### A table of volume per atom, density of states near the Fermi level and Fermi velocity for crystals that contain tantalum

For this table we took 12 crystals that contain tantalum and ran PBE calculations in SIESTA to get their volume per atom, density of states near the Fermi level and Fermi velocity.

| crystal | structure | volume per atom (Å³) | DOS within 0.2 eV of the Fermi level (states/eV per atom) | mean Fermi velocity (×10⁵ m/s) |
|---|---|---|---|---|
| HfTa | P-3m1 | 20.419 | 1.5 | 2.983 |
| HfTa | P4/mmm | 20.349 | 1.4 | 4.319 |
| TaNb3 | Fm-3m | 18.227 | 1.5 | 5.261 |
| TaV | CsCl type | 15.995 | 1.7 | 4.190 |
| TaRh3 | Cu3Au type | 14.776 | 0.6 | 5.058 |
| HfTaN2 | R3m | 14.125 | 0.4 | 5.036 |
| TaCo2Rh | P4/mmm | 13.018 | 0.9 | 2.879 |
| TaC | WC type | 11.655 | 0.8 | 3.642 |
| HfTaN2 | P-6m2 | 11.254 | 0.3 | 4.912 |
| TaWC2 | P-3m1 | 11.180 | 0.5 | 4.490 |
| TaNbCN | P3m1 | 11.070 | 0.5 | 3.669 |
| TaVCN | P3m1 | 10.226 | 0.7 | 2.802 |

The largest volume per atom in the table belonged to HfTa (P-3m1) (20.419 Å³), and the smallest volume per atom belonged to TaVCN (10.226 Å³). There was a rough trend: a higher density of states near the Fermi level tended to come with a larger volume per atom. An exception we marked was TaVCN. Its density of states near the Fermi level of 0.7 states/eV per atom was higher than the 0.4 states/eV per atom of HfTaN2 (R3m), but its volume per atom of 10.226 Å³ came out smaller than the 14.125 Å³ of HfTaN2 (R3m). TaV and HfTa (P4/mmm) broke the pattern too: TaV had the higher density of states near the Fermi level, 1.7 states/eV per atom against 1.4 states/eV per atom, yet its volume per atom was smaller, 15.995 Å³ against 20.349 Å³. We grouped together the 4 crystals that contain carbon. Their volume per atom averaged 11.033 Å³, while the other crystals averaged 16.020 Å³.